Calculated volume per atom and band gap of crystals of space group P-3m1 that contain fluorine

Below are 7 crystals of space group P-3m1 that contain fluorine. The volume per atom and band gap shown for them are PW91 results from SIESTA 5.4.2.

\begin{tabular}{lrr}
\hline
crystal & volume per atom (Å³) & band gap (eV) \\
\hline
LiAg5F6 & 13.98 & 0.0 \\
Cs3CdPb2F9 & 21.73 & 3.8 \\
Rb2SnF6 & 17.97 & 4.8 \\
K5LiF6 & 17.76 & 6.0 \\
Na5LiF6 & 12.26 & 6.2 \\
Rb2ZrF6 & 17.60 & 6.8 \\
Cs2ZrF6 & 19.62 & 6.8 \\
\hline
\end{tabular}

Put the volume per atom next to the band gap. No clear pattern shows up in this set.